### Crystals of space group R3: minimum direct gaps

Using PBE in FLEUR, I worked out the minimum direct gaps for 6 crystals of space group R3, and these calculated values make up the table below. The geometries come from an earlier relaxation with r2SCAN. Unlike the other columns, the mean atomic mass comes straight from the formula rather than from the calculations.

| crystal | mean atomic mass (u) | minimum direct gap (eV) |
|---|---|---|
| Al5BN6 | 19.15 | 4.478 |
| Al3InO6 | 29.18 | 3.856 |
| LuAl3O6 | 35.19 | 5.195 |
| YAlIn2O6 | 44.15 | 2.502 |
| In5BN6 | 55.75 | 0.188 |
| Ru4Si3Ge | 70.15 | 0.306 |

Of the crystals in the table, LuAl3O6 has the largest minimum direct gap (5.195 eV) and In5BN6 has the smallest minimum direct gap (0.188 eV). The data suggest that the minimum direct gap tends to decrease as the mean atomic mass increases, even if not every crystal follows this. One exception concerns LuAl3O6 and Al5BN6. The mean atomic mass is higher for LuAl3O6 (35.19 u) than for Al5BN6 (19.15 u), while the minimum direct gap of LuAl3O6, at 5.195 eV, is larger than that of Al5BN6, at 4.478 eV. The 3 crystals that contain oxygen have a mean minimum direct gap of 3.851 eV, whereas the others have a mean of 1.657 eV.